# Computed formation energy and mean nearest-neighbour distance of crystals that contain arsenic

For 9 crystals that contain arsenic, we calculated the formation energy and mean nearest-neighbour distance with PBE in VASP 6.6.1, and the results are collected below. Unlike the other columns, the mean atomic mass comes straight from the formula rather than from the calculations.

| crystal | structure | formation energy (eV/atom) | mean atomic mass (u) | mean nearest-neighbour distance (Å) |
|---|---|---|---|---|
| Ga6Sb3As2P | Pm | -0.230 | 80 | 2.51 |
| Al2GaAsP2 | Cm | -0.506 | 43 | 2.40 |
| In3B3AsP5 | P3m1 | 0.172 | 51 | 2.19 |
| Ga2AsP | C2/m | -0.248 | 61 | 2.38 |
| Sb2AsP | P2_13 | 0.278 | 87 | 2.64 |
| Al3Ga3Sb2As4 | Pm | -0.295 | 69 | 2.52 |
| Cu2SiAsP | P4mm | 0.191 | 52 | 2.49 |
| In2SbAs | P3m1 | -0.149 | 107 | 2.73 |
| GaIn3As4 | R3m | -0.248 | 89 | 2.61 |

The mean nearest-neighbour distance ranges from 2.19 Å for In3B3AsP5 up to 2.73 Å for In2SbAs. On the whole, crystals with a higher mean atomic mass also have a larger mean nearest-neighbour distance, though the trend is not strict. This does not hold for Ga6Sb3As2P and Al3Ga3Sb2As4. The mean atomic mass of Ga6Sb3As2P is higher (80 u against 69 u), but its mean nearest-neighbour distance of 2.51 Å is smaller than the 2.52 Å of Al3Ga3Sb2As4.